Calculated distance to the site's neighbours and substitution energy of gallium-doped crystals

Listed here are 10 gallium-doped crystals together with their distance to the site's neighbours and substitution energy, each value having been calculated at the PET-OMat-S level in UPET.

```
crystal,crystal structure,defect,mean distance to neighbours (Å),substitution energy (eV)
Al2Fe3Si3,P-1,"Ga-doped, cell of 32 atoms",2.586,0.822
ZnCu2SiS4,Pmn2_1,"Ga-doped, cell of 32 atoms",2.372,1.079
Pt2SiGe,P2_1/m,"Ga-doped, cell of 32 atoms",2.697,-0.104
Si,R-3,"Ga-doped, cell of 32 atoms",2.451,0.458
LiAg2,P-3m1,"Ga-doped, cell of 27 atoms",2.832,-0.133
Al3Cu,P-3m1,"Ga-doped, cell of 36 atoms",2.784,0.126
Al8SbAs7,C2,"Ga-doped, cell of 32 atoms",2.530,0.234
Si5SnC6,Pm,"Ga-doped, cell of 24 atoms",2.034,2.021
Ge,P6_3/mmc,"Ga-doped, cell of 36 atoms",2.472,0.143
Si7Ge,R3m,"Ga-doped, cell of 32 atoms",2.386,0.387
```

The distance to the site's neighbours is largest for Ga-doped LiAg2, with 2.832 Å, and smallest for Ga-doped Si5SnC6, with 2.034 Å. As a rule, those crystals whose substitution energy is higher have a distance to the site's neighbours that is smaller. Not every pair follows the trend. Ga-doped Al2Fe3Si3, whose substitution energy is higher than that of Ga-doped Ge (0.822 eV versus 0.143 eV), has a distance to the site's neighbours of 2.586 Å, which is larger than the 2.472 Å found for Ga-doped Ge. The defects are neutral, and their energies refer to atoms exchanged with the pure elements.